Calculated with revPBE+D3(BJ) in CP2K 2026.2, the band gaps of 9 crystals that contain selenium are set out below. All crystal structures were relaxed beforehand with PBE+D3(BJ). Mean atomic masses are taken from the formulae and do not come from the calculations.

```
crystal   structure  band gap (eV)  mean atomic mass (u)
GeAsSe         Pnna          1.277                 75.51
Ga2SeS          R3m          1.149                 62.62
P2Se3        P2_1/c          0.809                 59.77
Bi2TeSeS        R3m          0.249                131.32
Bi2TeSeS     P2_1/m          0.225                131.32
BiSbSe3        C2/m          0.163                113.53
Bi3Se4         R-3m          0.000                134.69
GeSnSe4        P2/m          0.000                 84.54
BiSe          P-3m1          0.000                143.98
```

For the 5 crystals that contain bismuth, the band gap averages 0.127 eV. The remaining entries average 0.809 eV. The mean atomic masses and band gaps broadly run in opposite directions: crystals with a higher mean atomic mass mostly show a smaller band gap. Compare Bi2TeSeS (R3m) with GeSnSe4: the mean atomic mass is 131.32 u for Bi2TeSeS (R3m) and 84.54 u for GeSnSe4, so higher for Bi2TeSeS (R3m), whereas the band gap of Bi2TeSeS (R3m), 0.249 eV, is larger than that of GeSnSe4, 0.000 eV.